### Surface energy, ionisation energy and band gap across films with (11-20) faces that contain carbon

The table lists the surface energy, ionisation energy and band gap of 10 films with (11-20) faces that contain carbon, calculated with PBE in GPAW 26.7.0.

```
crystal         crystal structure    film  surface energy (J/m²)  ionisation energy (eV)  band gap (eV)
Cs2PtC2(11-20)              P-3m1   8.6 Å                   0.28                    2.11            0.5
Sc2SeC(11-20)                R-3m   3.5 Å                   1.04                    4.22            1.5
TiSiC2(11-20)              P6_3mc   8.1 Å                   1.95                    4.23            0.6
GeSn2C(11-20)                 R3m   6.0 Å                   0.29                    4.35            0.2
Si2GeC(11-20)                P3m1   8.7 Å                   0.20                    4.52            0.0
Al2TeC(11-20)                 R3m  11.0 Å                   0.33                    4.59            0.6
In2TeC(11-20)                 R3m   8.0 Å                   0.42                    4.86            0.6
Ga2CS(11-20)                  R3m   8.8 Å                   0.97                    4.98            0.7
Si5C(11-20)                  P3m1   3.6 Å                   0.68                    5.05            0.6
BaCO3(11-20)                  R3m   5.4 Å                   0.44                    5.26            4.0
```

The band gap peaks at 4.0 eV for BaCO3(11-20) and bottoms out at 0.0 eV for Si2GeC(11-20). In most pairs of crystals, the one with the larger band gap also has the higher surface energy. Compare BaCO3(11-20) with TiSiC2(11-20): BaCO3(11-20) has the larger band gap (4.0 eV versus 0.6 eV) but the lower surface energy (0.44 J/m² versus 1.95 J/m²).